## Oxygen vacancies in crystals that contain oxygen: defect formation energy, outward shift of the neighbours and maximum gap near the Fermi level

The following table covers 12 oxygen vacancies in crystals that contain oxygen. Their defect formation energy, outward shift of the neighbours and maximum gap near the Fermi level are not measured values but results of r2SCAN calculations that I carried out with VASP 6.6.1.

| crystal | crystal structure | defect | defect formation energy (eV) | mean outward shift of neighbours (Å) | max. gap near the Fermi level (eV) |
|---|---|---|---|---|---|
| Al3InO6 | R3 | O vacancy (4-fold site), cell of 39 atoms | 5.23 | -0.053 | 3.24 |
| ScInSi2O7 | C2 | O vacancy (site 4 of 4), cell of 32 atoms | 5.80 | -0.163 | 2.99 |
| SrO | rock salt | O vacancy, cell of 31 atoms | 0.95 | 0.063 | 2.83 |
| ScAlO3 | R32 | O vacancy (next to 2 Al), cell of 39 atoms | 7.30 | 0.033 | 2.65 |
| Li3TaO4 | I-43m | O vacancy (next to 3 Li and 3 Ta), cell of 31 atoms | 6.30 | 0.029 | 2.41 |
| AlGaIn2O6 | Cm | O vacancy (next to 1 Al and 2 Ga), cell of 29 atoms | 4.73 | -0.048 | 2.34 |
| HfSnO4 | I4_1md | O vacancy (next to 2 Hf and 1 Sn), cell of 23 atoms | 4.97 | -0.053 | 2.28 |
| MgZn3O4 | Pmm2 | O vacancy (next to 2 Mg and 2 Zn), cell of 31 atoms | 5.21 | -0.105 | 2.21 |
| BaTi2PbO6 | Amm2 | O vacancy (site 2 of 4), cell of 29 atoms | 5.36 | 0.138 | 1.78 |
| Ta2O5 | Cm | O vacancy (site 8 of 11), cell of 41 atoms | 5.33 | -0.043 | 1.76 |
| BiSbO4 | Cmmm | O vacancy (3-fold site), cell of 23 atoms | 2.01 | -0.171 | 1.49 |
| MgZn4O5 | R-3m | O vacancy (site 1 of 3), cell of 39 atoms | 5.79 | -0.033 | 0.74 |

I find no clear connection between the maximum gap near the Fermi level and the defect formation energy of these crystals. The maximum gap near the Fermi level ranges from 0.74 eV for the O vacancy in MgZn4O5 to 3.24 eV for the O vacancy in Al3InO6.

Each defect is neutral, and its energy is stated for atoms exchanged with the pure elements.